**Data set of crystals of space group I4/mcm that contain nickel: formation energy and volume per atom**

The table below gives formation energy and volume per atom for 9 crystals of space group I4/mcm that contain nickel, calculated with PBE using VASP. The mean atomic mass is included for reference. It follows from the formula and involves no calculation of the crystal.

| crystal | formation energy (eV/atom) | volume per atom (Å³) | mean atomic mass (u) |
|---|---|---|---|
| MnNi4PC2 | 0.11 | 9.6 | 43 |
| Ca5CdNi2 | −0.20 | 27.5 | 54 |
| DyCo5Ni4Ge4 | −0.32 | 13.0 | 70 |
| HoNi9Ge4 | −0.38 | 13.1 | 70 |
| CaNi4Sn2 | −0.34 | 16.6 | 73 |
| SrNi4Sn2 | −0.31 | 17.3 | 80 |
| BaNi4Sn2 | −0.28 | 18.0 | 87 |
| BaTm2NiSe5 | −1.71 | 24.3 | 103 |
| Dy5Ni2Sb | −0.54 | 24.2 | 131 |

The highest formation energy here is that of MnNi4PC2, 0.11 eV/atom, and the lowest is that of BaTm2NiSe5, −1.71 eV/atom. As a rule, the formation energy is lower where the mean atomic mass is higher. This is a tendency, not a strict law. BaNi4Sn2 and HoNi9Ge4 are an example where the tendency fails: the mean atomic mass of BaNi4Sn2 is higher (87 u against 70 u), and still its formation energy, −0.28 eV/atom, is higher than the −0.38 eV/atom found for HoNi9Ge4. Down one group of the periodic table, with everything else unchanged, the formation energy rises step by step: CaNi4Sn2 −0.34 eV/atom, SrNi4Sn2 −0.31 eV/atom, BaNi4Sn2 −0.28 eV/atom.